Computed mean nearest-neighbour distance and density of states near the Fermi level across crystals of four elements

Below are 7 crystals of four elements. For each, the table gives mean nearest-neighbour distance and density of states near the Fermi level, calculated with r2SCAN+D3(BJ) in the unnamed plane-wave code.

```
crystal       structure  mean nearest-neighbour distance (Å)  DOS within 0.2 eV of the Fermi level (states/eV per atom)
Pd2Ru3Si3Ge2       Cmmm                               2.5593                                                       0.28
Hf2TiMoN2          Amm2                               2.0879                                                       0.47
NaGaTeSe          P-6m2                               2.6354                                                       0.77
NbWTe2S2          P-6m2                               2.6021                                                       0.65
GaInCuO4            R3m                               1.9551                                                       0.14
GaBSbN            P-6m2                               2.0091                                                       0.05
LaCuMo2O6        P4/mmm                               2.1068                                                       0.39
```

Of all the crystals here, NaGaTeSe has the largest mean nearest-neighbour distance. Its value is 2.6354 Å. The smallest mean nearest-neighbour distance is that of GaInCuO4, 1.9551 Å. As a rule, a larger mean nearest-neighbour distance goes with a higher density of states near the Fermi level. Some crystals may not follow it. Take Pd2Ru3Si3Ge2 and Hf2TiMoN2. Pd2Ru3Si3Ge2 has the larger mean nearest-neighbour distance, 2.5593 Å against 2.0879 Å. But its density of states near the Fermi level is lower, 0.28 states/eV per atom against 0.47 states/eV per atom.